# Electron affinity and minimum direct gap for a set of films that contain titanium

We report calculated electron affinity and minimum direct gap for 8 films that contain titanium. Calculations used PBE+U in SIESTA 5.4.2. Structural relaxation was performed with PBEsol before the property calculations.

| crystal | crystal structure | film | electron affinity (eV) | minimum direct gap (eV) |
|---|---|---|---|---|
| HfTiO4(001) | C2/m | 14.5 Å | 3.363 | 3.733 |
| TiGeO4(010) | Cmmm | 12.9 Å | 5.919 | 1.703 |
| Ti5Se2O8(001) | – | 12 Å, Se at the surface | 5.264 | 0.747 |
| Sr2ZrTiO6(100) | I4/m | 11.2 Å | 2.673 | 3.251 |
| Ti5S2O8(001) | – | 12 Å, S at the surface | 5.342 | 1.239 |
| ZrTiO4(100) | Pmn2_1 | 7.8 Å | 2.954 | 4.130 |
| Sr2HfTiO6(100) | I4/m | 11.2 Å | 2.697 | 3.277 |
| TiO2(001) | – | 12 Å, O at the surface | 3.868 | 2.198 |

The largest minimum direct gap is found for ZrTiO4(100), the smallest minimum direct gap for Ti5Se2O8(001). The data show a general trend of minimum direct gap falling with increasing electron affinity. Compared with Sr2ZrTiO6(100), HfTiO4(001) has a larger electron affinity (3.363 eV against 2.673 eV), while its minimum direct gap is larger (3.733 eV against 3.251 eV).